Table of outward shift of the neighbours, maximum shift of a host atom and defect formation energy for gallium vacancies

Each row gives one of 10 gallium vacancies. The columns hold the outward shift of the neighbours, maximum shift of a host atom and defect formation energy, as calculated with MACE-MPA-0 in MACE 0.3.16.

| crystal | crystal structure | defect | mean outward shift of neighbours (Å) | max. shift of a host atom (Å) | defect formation energy (eV) |
|---|---|---|---|---|---|
| CaGa4O7 | C2/c | Ga vacancy (site 1 of 2), cell of 23 atoms | 0.150 | 0.80 | 9.6 |
| GaBO3 | R-3c | Ga vacancy, cell of 39 atoms | 0.130 | 0.17 | 9.4 |
| MgZnGa4O8 | F-43m | Ga vacancy, cell of 27 atoms | 0.194 | 0.27 | 9.0 |
| GaInCu2O4 | P-3m1 | Ga vacancy, cell of 31 atoms | 0.207 | 0.22 | 5.6 |
| Al3Ga4As7 | R3m | Ga vacancy (site 3 of 4), cell of 41 atoms | -0.234 | 0.24 | 2.8 |
| Ga3In2As4P | R3m | Ga vacancy (site 1 of 3), cell of 29 atoms | -0.204 | 0.31 | 2.5 |
| Nb2GaC | P6_3/mmc | Ga vacancy, cell of 31 atoms | -0.003 | 0.03 | 2.4 |
| GaInS2 | – | Ga vacancy, sheet, cell of 35 atoms | -0.532 | 1.28 | 2.1 |
| Mn2Al2GaGe | P4mm | Ga vacancy, cell of 23 atoms | -0.044 | 0.14 | 2.0 |
| Ga6Sb3AsP2 | Pm | Ga vacancy (site 1 of 6), cell of 23 atoms | -0.273 | 0.39 | 1.3 |

The defect formation energy is highest for the Ga vacancy in CaGa4O7, with 9.6 eV. It is lowest for the Ga vacancy in Ga6Sb3AsP2, with 1.3 eV. The defect formation energy and the outward shift of the neighbours tend to rise together. Some crystals do not follow this. The Ga vacancy in CaGa4O7 and the Ga vacancy in GaInCu2O4 do not fit the tendency. The defect formation energy is 9.6 eV for the Ga vacancy in CaGa4O7 and 5.6 eV for the Ga vacancy in GaInCu2O4. The outward shift of the neighbours is 0.150 Å for the Ga vacancy in CaGa4O7 and 0.207 Å for the Ga vacancy in GaInCu2O4, so the outward shift of the neighbours of the Ga vacancy in CaGa4O7 is smaller. The mean defect formation energy is 8.4 eV for the 4 crystals that contain oxygen. It is 2.2 eV for the remaining ones. All defects here carry no charge. Atoms are exchanged with the pure elements in computing their energies.